Maximum zone-centre phonon frequency without LO shift, transverse speed of sound and density of crystals of space group Cmc2_1

Here we compare 8 crystals of space group Cmc2_1. For each, the table gives the maximum zone-centre phonon frequency without LO shift, transverse speed of sound and density. These were calculated with MACE-MPA-0, using MACE 0.3.16.

| crystal | max. phonon at Γ, no LO shift (cm⁻¹) | transverse speed of sound (km/s) | density (g/cm³) |
|---|---|---|---|
| MoAsP | 370.5 | 3.6 | 7.18 |
| Ge3N2O3 | 857.1 | 3.5 | 5.40 |
| Ca2YInSe5 | 266.8 | 1.9 | 4.71 |
| Mg3Ge2O7 | 691.9 | 4.4 | 4.63 |
| ZrTi3Si4 | 437.7 | 4.3 | 4.62 |
| RbKTe3 | 147.2 | 1.2 | 3.95 |
| Sc2SiO5 | 793.0 | 4.5 | 3.51 |
| Al3As2P | 383.6 | 3.3 | 3.21 |

The highest density in the table is that of MoAsP. The lowest is that of Al3As2P. The maximum zone-centre phonon frequency without LO shift does not follow the density in any clear way. Neither rises nor falls with the other. Ca2YInSe5 and Mg3Ge2O7 are a useful pair. They share nearly the same density (4.71 g/cm³ and 4.63 g/cm³). Yet their maximum zone-centre phonon frequency without LO shift is clearly different (266.8 cm⁻¹ and 691.9 cm⁻¹).